# Computed electron affinity, band gap and ionisation energy of films with (11-20) faces

This table holds 7 films with (11-20) faces. Its columns give the electron affinity, band gap and ionisation energy. All values came from WC calculations in SIESTA 5.4.2. A prior relaxation with PBE supplied the crystal structures.

| crystal | crystal structure | film | electron affinity (eV) | band gap (eV) | ionisation energy (eV) |
|---|---|---|---|---|---|
| In2SbP(11-20) | P3m1 | 6.7 Å | 4.2 | 0.72 | 4.9 |
| LaYO3(11-20) | P3m1 | 5.7 Å | 0.6 | 3.05 | 3.6 |
| Ga2InAs3(11-20) | P3m1 | 8.4 Å | 3.9 | 1.06 | 4.9 |
| La2LuYO6(11-20) | P3m1 | 5.7 Å | 0.7 | 3.00 | 3.7 |
| AlGa2N3(11-20) | P3m1 | 4.8 Å | 4.1 | 1.29 | 5.4 |
| MgZnCdTe3(11-20) | P3m1 | 4.5 Å | 3.1 | 2.56 | 5.7 |
| Si5Ge(11-20) | P3m1 | 7.8 Å, H-capped | 3.5 | 1.16 | 4.6 |

The band gap was largest for LaYO3(11-20) (3.05 eV) and smallest for In2SbP(11-20) (0.72 eV). We saw a tendency in the table. Where the electron affinity was larger, the band gap was mostly smaller. The tendency failed for AlGa2N3(11-20) and Ga2InAs3(11-20). AlGa2N3(11-20) had a larger electron affinity (4.1 eV against 3.9 eV). But its band gap of 1.29 eV was larger than the 1.06 eV of Ga2InAs3(11-20).